# Calculated band gaps of crystals that contain oxygen

This page gives calculated band gaps for 8 crystals that contain oxygen. The calculations were done in the unnamed plane-wave code at the HSEsol level. The crystal structures had been relaxed with PBEsol before these calculations. The mean atomic mass in the table comes straight from the formula, not from the calculations.

| crystal | structure | mean atomic mass (u) | band gap (eV) |
|---|---|---|---|
| Li2ZnO4 | I4_1/amd | 20.5 | 0.00 |
| Sc2O3 | Ia-3 | 27.6 | 5.65 |
| V2O3 | Ia-3 | 30.0 | 0.00 |
| NbAlO4 | Pnc2 | 30.6 | 4.63 |
| Li2TaNbO6 | R3 | 38.4 | 5.01 |
| Cu2O | Pn-3m | 47.7 | 2.05 |
| LaFeAsO | P4/nmm | 71.4 | 0.00 |
| Ag2O | Pn-3m | 77.2 | 1.15 |

For these crystals, knowing the mean atomic mass tells you little about the band gap.